# Computed formation energy and volume per atom of crystals of space group Ibam

The table lists the formation energy and volume per atom of 8 crystals of space group Ibam, which we calculate with PBE in VASP. The mean atomic mass does not come from the calculations. It follows from the formula.

| crystal | mean atomic mass (u) | formation energy (eV/atom) | volume per atom (Å³) |
|---|---|---|---|
| La2Ni3Ge5 | 81.7 | -0.684 | 17.9 |
| Nb4Cr2Si5 | 56.0 | -0.523 | 14.5 |
| HoCrCoSi2 | 66.4 | -0.479 | 15.2 |
| Mn2Fe3Si3 | 45.2 | -0.360 | 11.6 |
| Er2FeC4 | 62.6 | -0.316 | 12.6 |
| Er2V2Cr2Ga5 | 80.8 | -0.175 | 16.5 |
| La2CrC4 | 54.0 | -0.102 | 15.4 |
| Sm2FeB4 | 57.1 | 0.064 | 15.9 |

Crystals with a larger volume per atom mostly have a higher mean atomic mass as well. A comparison of La2CrC4 and Er2FeC4 runs against this tendency. La2CrC4 has the larger volume per atom of the two (15.4 Å³ against 12.6 Å³), while its mean atomic mass (54.0 u) is lower than that of Er2FeC4 (62.6 u).

La2Ni3Ge5 gives the largest volume per atom, 17.9 Å³. At the other end, Mn2Fe3Si3 gives 11.6 Å³. Grouping the 3 crystals that contain iron gives a mean volume per atom of 13.4 Å³. Outside this group the mean is 15.9 Å³.